Computed longitudinal speed of sound, refractive index and static permittivity of crystals of space group Cm that contain nitrogen

For 8 crystals of space group Cm that contain nitrogen, the longitudinal speed of sound, refractive index and static permittivity given below were calculated with PBE using VASP 6.6.1.

```
crystal       longitudinal speed of sound (km/s)  long-wavelength refractive index  static relative permittivity
NaLiSi2Ge2N6                                 8.4                               2.1                            10
Sc2AlGaN4                                    8.7                               3.0                            65
ScAl2GaN4                                    8.4                               2.4                            11
YScAlInN4                                    6.4                               2.5                            13
NaSiGeN3                                     8.5                               2.1                             9
Sc2AlInN4                                    8.2                               3.0                            48
ScAlIn2N4                                    6.5                               2.6                            12
YAlGaN3                                      7.1                               2.4                            14
```

The refractive index and the longitudinal speed of sound vary here without a clear connection. The longitudinal speed of sound ranges from 6.4 km/s for YScAlInN4 to 8.7 km/s for Sc2AlGaN4. Of the crystals listed, 3 contain indium. Their mean longitudinal speed of sound is 7.0 km/s, compared with 8.2 km/s for the others.